We calculate the density and mean nearest-neighbour distance of 16 crystals that contain aluminium. We use SevenNet-l3i5 and run the calculations in SevenNet. The table below shows the results.

| crystal | structure | density (g/cm³) | mean nearest-neighbour distance (Å) |
|---|---|---|---|
| GaAlP2 | R3m | 3.2 | 2.38 |
| TiAl | WC type | 3.7 | 2.87 |
| Al5Ru | I4/mcm | 3.9 | 2.57 |
| MgZn2Al2Si3N8 | Pm | 3.9 | 1.82 |
| Al2CuS2O2 | Imma | 3.9 | 2.06 |
| AlGa2In3P6 | C2 | 4.1 | 2.44 |
| ScAl2Ga2N5 | R3m | 4.3 | 1.95 |
| AlIn3AsP3 | R3m | 4.4 | 2.54 |
| AlGaIn2As4 | P-42m | 4.9 | 2.55 |
| BaAl4PbTe8 | P422 | 5.0 | 2.79 |
| AlGaIn3Sb5 | Cm | 5.2 | 2.75 |
| Ga3AlN4 | Pm | 5.3 | 1.93 |
| Cr2AlC | P6_3/mmc | 5.3 | 2.14 |
| La3AlC | Pm-3m | 5.4 | 2.82 |
| LaAlO3 | R-3c | 6.4 | 2.04 |
| Hf4Al2CN | P-3m1 | 10.0 | 2.43 |

Hf4Al2CN has the highest density in the table, at 10.0 g/cm³. GaAlP2 has the lowest, at 3.2 g/cm³. The density neither rises nor falls in any clear way with the mean nearest-neighbour distance here.